**Calculated band gap and formation energy of crystals of space group P2/c**

We calculated the band gap and formation energy of 10 crystals of space group P2/c. The calculations used r2SCAN and were run in VASP. The mean atomic mass is not a result of the calculations. It follows from the formula.

```
crystal,band gap (eV),mean atomic mass (u),formation energy (eV/atom)
TaBi2SbO8,2.94,70.72,-1.7959
TaBi2AsO8,3.85,66.82,-1.8619
TaBi2PO8,4.33,63.16,-2.1869
NiWS4,0.00,61.80,-0.3997
TaFeO4,1.37,50.13,-2.5183
SrCaN,0.00,47.24,-0.8013
AlAgTe2O8,0.00,43.17,-1.3788
TiAl4Mo,0.00,41.96,-0.2660
SrCaSi4,0.00,40.01,-0.3967
SnSiO3,2.79,38.96,-2.3127
```

Crystals with a higher formation energy mostly have a smaller band gap. An exception to the trend: TaBi2AsO8 has a higher formation energy than TaFeO4 (-1.8619 eV/atom against -2.5183 eV/atom), but a larger band gap (3.85 eV against 1.37 eV). Of the crystals in the table, 3 contain bismuth. They average 3.71 eV in band gap. The remaining crystals average 0.59 eV.